**Maximum gap near the Fermi level and distance to the site's neighbours of point defects in crystals that contain selenium**

The table lists 15 point defects in crystals that contain selenium. For each crystal it gives the maximum gap near the Fermi level and distance to the site's neighbours. All values were calculated with r2SCAN+D3(BJ) in GPAW 26.7.0.

| crystal | crystal structure | defect | max. gap near the Fermi level (eV) | mean distance to neighbours (Å) |
|---|---|---|---|---|
| SnSeS | Pm | 25% I | 0.398 | 3.0687 |
| Bi4As2Se3 | P-3m1 | Sn-doped, cell of 36 atoms | 0.462 | 3.0334 |
| Sb6Te8Se | Cm | 12.5% As | 0.265 | 2.9752 |
| ZrHf2SeS5 | P3m1 | I-doped, cell of 36 atoms | 1.016 | 2.9326 |
| InSe | R3m | Pb-doped, cell of 28 atoms | 0.268 | 2.8590 |
| ZrTiSeS3 | P3m1 | I-doped, cell of 24 atoms | 0.441 | 2.8447 |
| BaGa4Se7 | Pc | I-doped, cell of 24 atoms | 1.548 | 2.8178 |
| Sb4Se3S3 | P2_1/m | 12.5% Cd | 0.933 | 2.7805 |
| Sb2Se3 | Pnma | 8.33% As | 0.629 | 2.6965 |
| Al4Se3S | P3m1 | Sn-doped, cell of 32 atoms | 1.325 | 2.6322 |
| WSeS | P3m1 | 25% As | 0.290 | 2.5441 |
| HfSe2 | CdI2 type | S-doped, cell of 27 atoms | 0.820 | 2.5424 |
| GaIn3Se2S2 | P3m1 | 16.7% Ge | 0.260 | 2.4076 |
| Ga4Se3S | Pm | As-doped, cell of 32 atoms | 1.198 | 2.3978 |
| Se | P3_221 | 3.7% P | 0.502 | 2.3333 |

The largest maximum gap near the Fermi level belongs to I-doped BaGa4Se7, with 1.548 eV. The smallest belongs to GaIn3Se2S2 with 16.7% Ge, with 0.260 eV. In this table, the distance to the site's neighbours and the maximum gap near the Fermi level show no clear relation. The mean maximum gap near the Fermi level is 1.002 eV for the 3 crystals that contain gallium. It is 0.612 eV for the others. A similar distance to the site's neighbours does not mean a similar maximum gap near the Fermi level. GaIn3Se2S2 with 16.7% Ge and As-doped Ga4Se3S show this. Their distances to the site's neighbours are 2.4076 Å and 2.3978 Å, their maximum gaps near the Fermi level 0.260 eV and 1.198 eV.